Table of maximum shift of a host atom, defect formation energy and outward shift of the neighbours for point defects in crystals that contain aluminium

For 8 point defects in crystals that contain aluminium, the maximum shift of a host atom, defect formation energy and outward shift of the neighbours were calculated with PET-OMat-S using UPET. The values are given below.

```
crystal,crystal structure,defect,max. shift of a host atom (Å),defect formation energy (eV),mean outward shift of neighbours (Å)
AlBAs2,P-4m2,"B vacancy, cell of 31 atoms",0.158,0.91,-0.02
Al4Ga3As7,R3m,"As vacancy (site 7 of 7), cell of 41 atoms",0.237,3.70,-0.21
Al4In2As5N,P3m1,"As vacancy (site 2 of 5), cell of 35 atoms",0.286,3.45,-0.26
Al4CoCu2Ir,Cmm2,"Ir vacancy, cell of 31 atoms",0.081,3.12,-0.02
EuAl9CoPd,P-6m2,"Co-on-Al antisite (10-fold site), cell of 24 atoms",0.347,0.31,-0.14
Ti2NbAl12Mo,Pmmm,"Mo-on-Al antisite (site 6 of 6), cell of 32 atoms",0.099,1.25,-0.03
Al6CuPt2,P-3m1,"Al vacancy (next to 6 Al and 4 Pt), cell of 35 atoms",0.046,2.26,-0.01
YScAl2N4,P2/m,"Al-on-Sc antisite, cell of 32 atoms",0.090,1.95,-0.08
```

Where a crystal has a larger maximum shift of a host atom than another, its outward shift of the neighbours is in most cases smaller. An exception is found for the B vacancy in AlBAs2 and the Al-on-Sc antisite in YScAl2N4: the B vacancy in AlBAs2 has the larger maximum shift of a host atom of the two (0.158 Å against 0.090 Å), yet its outward shift of the neighbours is larger (-0.02 Å against -0.08 Å). The smallest maximum shift of a host atom is obtained for the Al vacancy in Al6CuPt2 (0.046 Å) and the largest maximum shift of a host atom for the Co-on-Al antisite in EuAl9CoPd (0.347 Å). The 3 crystals that contain arsenic have a mean maximum shift of a host atom of 0.227 Å. For the remaining crystals it is 0.133 Å. Only neutral defects are considered. Their energies are for atoms exchanged with the pure elements.